For 9 crystals that contain gallium we calculated the density of states near the Fermi level, volume per atom, Fermi velocity and density with PBEsol, using GPAW, and the results are collected in the following table.

| crystal | DOS within 0.2 eV of the Fermi level (states/eV per atom) | volume per atom (Å³) | mean Fermi velocity (×10⁵ m/s) | density (g/cm³) |
|---|---|---|---|---|
| GaIn2 (I4/mmm) | 0.40 | 22.75 | 11.501 | 7.28 |
| LaZnGaPt (R3m) | 0.63 | 20.91 | 3.873 | 9.31 |
| LiGa3 (Cu3Au type) | 0.35 | 16.18 | 12.350 | 5.55 |
| NbGa2 (P6/mmm) | 0.51 | 15.78 | 4.549 | 8.15 |
| ZnGaCu (Pmmm) | 0.29 | 15.67 | 10.750 | 7.02 |
| GaMoAs (I4mm) | 0.22 | 14.97 | 3.603 | 8.90 |
| GaAuRu2 (P4/mmm) | 1.21 | 14.43 | 3.296 | 13.49 |
| LiGa2Pt (Heusler) | 0.22 | 14.22 | 10.806 | 9.97 |
| HfGaNi2 (Heusler) | 0.70 | 13.59 | 3.640 | 11.17 |

- As a rule of thumb for this table, the density is lower in crystals whose Fermi velocity is higher.
- LiGa2Pt and NbGa2 go against this. Although LiGa2Pt has the higher Fermi velocity of the two, 10.806 ×10⁵ m/s against 4.549 ×10⁵ m/s, its density is higher, 9.97 g/cm³ against 8.15 g/cm³.
- Of the crystals in the table, GaAuRu2 has the highest density, at 13.49 g/cm³, and LiGa3 has the lowest density, at 5.55 g/cm³.